Below are Debye temperature, mean nearest-neighbour distance, Poisson's ratio and band gap for 6 crystals of space group Pm-3m. The values come from GFN1-xTB calculations run in tblite.

\begin{tabular}{lrrrr}
\hline
crystal & elastic Debye temperature (K) & mean nearest-neighbour distance (Å) & Poisson's ratio & band gap (eV) \\
\hline
Ge & 269.20 & 2.706 & 0.3688 & 0.00 \\
Cu3AgBr4 & 205.73 & 2.774 & 0.3774 & 1.11 \\
Cu4Br3Cl & 250.53 & 2.673 & 0.3532 & 1.28 \\
CuAg3Br4 & 159.81 & 2.882 & 0.4080 & 1.56 \\
Ag4BrCl3 & 146.73 & 2.828 & 0.4302 & 1.64 \\
Ag4Br3Cl & 147.17 & 2.899 & 0.4171 & 1.65 \\
\hline
\end{tabular}

Sorting by Poisson's ratio brings out an inverse trend. A higher Poisson's ratio generally means a lower Debye temperature. The tendency does not always hold. For Ge, the Poisson's ratio is higher than for Cu4Br3Cl (0.3688 against 0.3532), and still its Debye temperature is higher (269.20 K against 250.53 K). Mean Poisson's ratio: 0.3795 for the 3 crystals that contain copper, 0.4054 for the others.